Table of minimum optical phonon frequency, elastic constant C33 and formation energy for crystals that contain hafnium

Here are 7 crystals that contain hafnium. The minimum optical phonon frequency, elastic constant C33 and formation energy in each row come from SevenNet-l3i5 calculations run in SevenNet.

| crystal | structure | min. optical phonon at Γ (cm⁻¹) | C33 (GPa) | formation energy (eV/atom) |
|---|---|---|---|---|
| Zr2HfNbN4 | I-4m2 | 106.7 | 488.9 | -1.548 |
| ZrHfTiN3 | I4mm | 122.1 | 429.6 | -1.727 |
| HfTaNbSi3 | I4mm | 34.2 | 384.6 | -0.371 |
| BaHfAl2O6 | P4/mmm | -202.9 | 351.6 | -2.848 |
| NaLaHf2O6 | P4/mmm | -84.1 | 338.5 | -3.257 |
| SrHf2PbO6 | P4/mmm | -91.5 | 326.8 | -2.953 |
| HfO2 | P4_2/nmc | 33.4 | 264.3 | -3.501 |

The elastic constant C33 ranges from 264.3 GPa for HfO2 up to 488.9 GPa for Zr2HfNbN4. Crystals with a higher formation energy mostly have a higher elastic constant C33 too. HfTaNbSi3 and Zr2HfNbN4 go against this. HfTaNbSi3 has the higher formation energy, -0.371 eV/atom to -1.548 eV/atom, while its elastic constant C33 of 384.6 GPa is lower than the 488.9 GPa of Zr2HfNbN4. If we group by whether the crystals contain oxygen, the 4 that do average 320.3 GPa in elastic constant C33, and the others 434.4 GPa.

In the table, imaginary phonon frequencies are listed as negative numbers. So any row with a negative value describes a structure that is not stable in this form.